## Crystals of space group C2 that contain platinum: calculated volume per atom, density and lattice parameter b

Calculations with SevenNet-0 in SevenNet yielded the volume per atom, density and lattice parameter b of 7 crystals of space group C2 that contain platinum, which are listed below.

\begin{tabular}{lrrr}
\hline
crystal & volume per atom (Å³) & density (g/cm³) & b (Å) \\
\hline
Ni2Pt2RhRu & 13.6 & 14.51 & 7.9847 \\
CuPt & 14.0 & 15.34 & 5.4570 \\
Al8Cu3Pt & 15.2 & 5.47 & 5.9679 \\
Pd7PtMo4 & 15.3 & 12.01 & 8.3086 \\
Pd5Pt3Mo4 & 15.3 & 13.58 & 8.3547 \\
Pd3Pt5Mo4 & 15.4 & 15.12 & 8.3821 \\
AgAu2Pt3 & 16.8 & 17.93 & 8.5771 \\
\hline
\end{tabular}

Of all entries, AgAu2Pt3 shows the largest volume per atom, 16.8 Å³, and Ni2Pt2RhRu the smallest, 13.6 Å³. In general, a larger lattice parameter b is accompanied by a larger volume per atom. An exception is Ni2Pt2RhRu: its lattice parameter b (7.9847 Å) is larger than that of CuPt (5.4570 Å), yet its volume per atom (13.6 Å³) is smaller than that of CuPt (14.0 Å³).